Calculated maximum gap near the Fermi level, change in volume per atom and distance to the site's neighbours of point defects in crystals that contain cadmium

For each of 10 point defects in crystals that contain cadmium, the table gives the maximum gap near the Fermi level, change in volume per atom and distance to the site's neighbours as calculated with HSE06 in the unnamed code.

```
crystal     crystal structure                      defect  max. gap near the Fermi level (eV)  change in volume (%)  mean distance to neighbours (Å)
InCdAgSe3                  Cm  Na-doped, cell of 36 atoms                               0.799                  0.27                            2.776
GaCd2AgTe4              I-42m  Ge-doped, cell of 32 atoms                               0.646                  0.83                            2.745
AlCdBiTe                  R3m  Se-doped, cell of 28 atoms                               0.588                 -1.41                            2.651
Ga4CdSb4Se                R3m  Sn-doped, cell of 30 atoms                               0.361                  0.11                            2.638
CdP2                   Pna2_1  In-doped, cell of 24 atoms                               1.911                  0.79                            2.616
CdSnO3                   Pnma                    8.33% Se                               1.445                  8.41                            2.519
CdSe                 wurtzite                    6.25% Zn                               1.562                 -1.39                            2.498
In4CdP4S                  R3m  Al-doped, cell of 40 atoms                               1.386                 -1.18                            2.413
BeCd3S4                 P-43m  Se-doped, cell of 32 atoms                               2.604                  0.88                            2.285
Cd2SnO4                  Pbam  Al-doped, cell of 28 atoms                               1.554                 -2.59                            1.950
```

No crystal in the table exceeds Se-doped BeCd3S4 in maximum gap near the Fermi level (2.604 eV), and none falls below Sn-doped Ga4CdSb4Se (0.361 eV). A larger maximum gap near the Fermi level mostly goes with a smaller distance to the site's neighbours in these crystals. Counter to this, Na-doped InCdAgSe3 combines a larger maximum gap near the Fermi level than Sn-doped Ga4CdSb4Se (0.799 eV against 0.361 eV) with a larger distance to the site's neighbours (2.776 Å against 2.638 Å). Comparison of In-doped CdP2 with Al-doped In4CdP4S gives a further exception. For maximum gap near the Fermi level, In-doped CdP2 gives 1.911 eV and Al-doped In4CdP4S gives 1.386 eV, so In-doped CdP2 has the larger maximum gap near the Fermi level. For distance to the site's neighbours, In-doped CdP2 gives 2.616 Å and Al-doped In4CdP4S gives 2.413 Å, so the distance to the site's neighbours of In-doped CdP2 is larger. Similar maximum gap near the Fermi level does not imply similar distance to the site's neighbours: CdSe with 6.25% Zn and Al-doped Cd2SnO4 have values of maximum gap near the Fermi level of 1.562 eV and 1.554 eV, yet values of distance to the site's neighbours of 2.498 Å and 1.950 Å.